**The maximum atomic spin moment and density of states near the Fermi level of point defects in crystals that contain iron**

This table gives calculated maximum atomic spin moment and density of states near the Fermi level for 16 point defects in crystals that contain iron. The method is PBEsol, and the program is SIESTA 5.4.2. Before these calculations, all structures were relaxed with a different method, PBE.

| crystal | crystal structure | defect | max. spin moment of an atom (μB) | DOS within 0.4 eV of the Fermi level (states/eV per atom) |
|---|---|---|---|---|
| Ba4FeNiO8 | Pc | O vacancy (site 4 of 8), cell of 27 atoms | 2.884 | 0.272 |
| Li3FeN2 | Ibam | Ag-doped, cell of 24 atoms | 1.179 | 0.399 |
| Mg6CdFeO8 | P4/mmm | Fe-on-Mg antisite (site 3 of 3), cell of 32 atoms | 3.635 | 0.193 |
| Fe4PdPt3 | Cmmm | 16.7% Ni | 2.921 | 0.754 |
| Fe3Co2Ni | Cmmm | Fe-on-Co antisite, cell of 24 atoms | 2.790 | 0.901 |
| FePt | R-3m | Pt vacancy, cell of 31 atoms | 2.966 | 0.971 |
| CdFeO2 | R-3m | O vacancy, cell of 27 atoms | 3.774 | 0.495 |
| BaAl9Fe2 | P6/mmm | Cr-doped, cell of 24 atoms | 1.613 | 0.519 |
| Fe3CoNi2 | P4/mmm | 16.7% Ru, +1% biaxial strain in the (001) plane | 2.747 | 1.167 |
| Fe2Ni | I4/mmm | 11.1% Cu | 2.614 | 0.808 |
| Fe5Ni4Pt | Pmmm | 25% Co | 2.803 | 0.879 |
| FeSn | P6/mmm | Al-doped, cell of 36 atoms | 2.007 | 0.732 |
| FeCuSeO | P3m1 | 25% Cl | 3.684 | 0.688 |
| SrFeO3 | cubic perovskite | 25% La | 2.933 | 0.272 |
| Li2Fe2AsP | P4mm | Se-doped, cell of 24 atoms | 0.016 | 0.538 |
| FeNiB2 | Amm2 | Co-doped, cell of 24 atoms | 1.089 | 0.467 |

Sorting by maximum atomic spin moment leaves the density of states near the Fermi level without a recognisable pattern.